### Calculated density and mean nearest-neighbour distance of crystals of space group Imm2

Here we look at 12 crystals of space group Imm2. Their density and mean nearest-neighbour distance were calculated in VASP 6.6.1 with PBE, and the table below shows the results.

| crystal | density (g/cm³) | mean nearest-neighbour distance (Å) |
|---|---|---|
| GaIn6As6P | 5.193 | 2.626 |
| Sr2PtS2O2 | 5.764 | 2.283 |
| LiRh3 | 9.667 | 2.602 |
| SrHfAl2O6 | 6.519 | 1.971 |
| B5Sb3N2 | 5.834 | 1.834 |
| Zn6SnO7 | 5.576 | 2.028 |
| Co2SiSn | 7.383 | 2.410 |
| AlWMo2 | 10.691 | 2.674 |
| HfSi4C5 | 5.071 | 1.918 |
| In2S3 | 3.877 | 2.464 |
| Al3Ga2As5 | 4.181 | 2.483 |
| Mn2HgTe3 | 5.734 | 2.763 |

For this set of crystals, the density neither rises nor falls in any recognisable way with the mean nearest-neighbour distance.